For 11 crystals that contain sulfur, the band gap, density and mean nearest-neighbour distance given here were computed at the PBEsol level using Quantum ESPRESSO 7.5. Unlike the other columns, the mean atomic mass is obtained from the formula rather than from the calculations.

| crystal | mean atomic mass (u) | band gap (eV) | density (g/cm³) | mean nearest-neighbour distance (Å) |
|---|---|---|---|---|
| WSO (Cmmm) | 77.3 | 0.0 | 9.10 | 2.118 |
| Cd8Te4SeS3 (P3m1) | 99.1 | 0.0 | 5.51 | 2.614 |
| TaNbS5 (P2/m) | 62.0 | 0.5 | 4.02 | 2.291 |
| HgPbS2 (P-4m2) | 118.0 | 0.4 | 6.58 | 2.628 |
| CoCu2SiS4 (I-42m) | 42.8 | 0.0 | 4.22 | 2.194 |
| HfNb3S8 (Cmmm) | 59.5 | 0.0 | 4.86 | 2.414 |
| Pb3TeSeS (I4mm) | 143.4 | 0.3 | 8.12 | 2.937 |
| Be4Te3S (P-43m) | 56.4 | 1.6 | 4.71 | 2.262 |
| Zr3HfS8 (P-43m) | 59.1 | 0.9 | 4.92 | 2.524 |
| HfPbSO2 (Pmm2) | 89.9 | 1.3 | 8.70 | 2.318 |
| SnS (NiAs type) | 75.4 | 0.0 | 5.29 | 2.885 |

For HfNb3S8 the density is 4.86 g/cm³ and the band gap 0.0 eV. For Zr3HfS8 the values are 4.92 g/cm³ and 0.9 eV, so only the band gap differs appreciably. The densities and band gaps listed here do not follow each other in any evident way.